Films that contain titanium: surface energy, work function and mean nearest-neighbour distance

This entry collects the surface energy, work function and mean nearest-neighbour distance of 9 films that contain titanium. All values come from r2SCAN calculations run in VASP.

| crystal | crystal structure | film | surface energy (J/m²) | work function (eV) | mean nearest-neighbour distance (Å) |
|---|---|---|---|---|---|
| Hf2TiC3(10-10) | P-3m1 | 5.5 Å | 4.02 | 3.77 | 2.0686 |
| TiTaCN(11-20) | R3m | 4.6 Å | 3.30 | 3.83 | 2.0907 |
| Ti4CN3(11-20) | R-3m | 6.0 Å | 3.20 | 3.45 | 2.0066 |
| ZrTiN2(11-20) | R-3m | 6.2 Å | 2.83 | 2.79 | 2.0398 |
| HfTiN2(100) | C2/m | 9.3 Å | 2.82 | 3.44 | 2.0821 |
| HfTiN(010) | Cmmm | 11.2 Å | 2.80 | 3.61 | 2.1267 |
| HfTiC(010) | Cmmm | 11.5 Å | 2.69 | 3.55 | 2.1685 |
| TiAl2(010) | Pmmn | 9.4 Å | 1.65 | 3.99 | 2.7599 |
| HfTiCrN3(010) | Imm2 | 6.5 Å | 1.38 | 2.93 | 2.0995 |

Of the crystals in the table, Hf2TiC3(10-10) has the highest surface energy, at 4.02 J/m², and HfTiCrN3(010) has the lowest, at 1.38 J/m². Sorting the table by mean nearest-neighbour distance shows the surface energy changing in the opposite direction in most cases, if not in all. Among the crystals that break the pattern are Hf2TiC3(10-10) and Ti4CN3(11-20), where a larger mean nearest-neighbour distance for Hf2TiC3(10-10) (2.0686 Å against 2.0066 Å) goes with a higher surface energy (4.02 J/m² against 3.20 J/m²). With a mean nearest-neighbour distance of 2.1267 Å for HfTiN(010) and 2.0995 Å for HfTiCrN3(010), the two are close in this respect, whereas the surface energy is 2.80 J/m² for HfTiN(010) and 1.38 J/m² for HfTiCrN3(010). Separating out the 4 crystals that contain carbon gives a mean surface energy of 3.30 J/m² for that group and 2.30 J/m² for the remainder.